Volume per atom and refractive index at 193 nm for a set of crystals that contain silicon

This section collects volume per atom and refractive index at 193 nm for 10 crystals that contain silicon. The values are results of r2SCAN calculations carried out with VASP.

| crystal | volume per atom (Å³) | refractive index at 193 nm |
|---|---|---|
| Ca6SiSnO2 (P4/mmm) | 21.7 | 1.1 |
| CaAg2SiS4 (I222) | 21.2 | 2.2 |
| Mg7CdSi4 (P-43m) | 21.1 | 0.5 |
| SiC2N4 (Pn-3m) | 20.9 | 1.7 |
| Nb5Si3 (P6_3/mcm) | 16.2 | 2.1 |
| Ti5Si3 (P6_3/mcm) | 15.4 | 2.2 |
| Mo3SiGe5 (C2) | 14.8 | 2.2 |
| RuSi2 (P4/mmm) | 14.3 | 2.8 |
| IrSi (Pnma) | 14.2 | 2.7 |
| Si3Sn3N8 (Pm) | 13.3 | 2.3 |

At the upper end of the refractive index at 193 nm column stands RuSi2 with 2.8. At the lower end stands Mg7CdSi4 with 0.5. The refractive index at 193 nm and the volume per atom tend to move in opposite directions: a higher refractive index at 193 nm usually comes with a smaller volume per atom. Against this trend, CaAg2SiS4 has a higher refractive index at 193 nm than SiC2N4 (2.2 versus 1.7), and still the volume per atom of CaAg2SiS4 is larger: 21.2 Å³ against 20.9 Å³.